Computed lattice parameter c and minimum optical phonon frequency for crystals with the wurtzite structure

Listed below are the lattice parameter c and minimum optical phonon frequency of 7 crystals with the wurtzite structure. All values were calculated with PET-OMat-S+D3(BJ) in UPET.

```
crystal   c (Å)  min. optical phonon at Γ (cm⁻¹)
ZnS      6.2380                               69
ZnSe     6.5645                               50
AlSb     7.1336                               44
ZnTe     7.0602                               32
GaP      6.3325                               67
ZnO      5.2656                               96
CdSe     7.0695                               32
```

In general, the lattice parameter c is smaller for crystals whose minimum optical phonon frequency is higher. Against this tendency, AlSb has a higher minimum optical phonon frequency than ZnTe (44 cm⁻¹ and 32 cm⁻¹) and still a larger lattice parameter c (7.1336 Å and 7.0602 Å). The minimum optical phonon frequency drops at each step along ZnO 96 cm⁻¹, ZnS 69 cm⁻¹, ZnSe 50 cm⁻¹, ZnTe 32 cm⁻¹, in which one element moves down its group.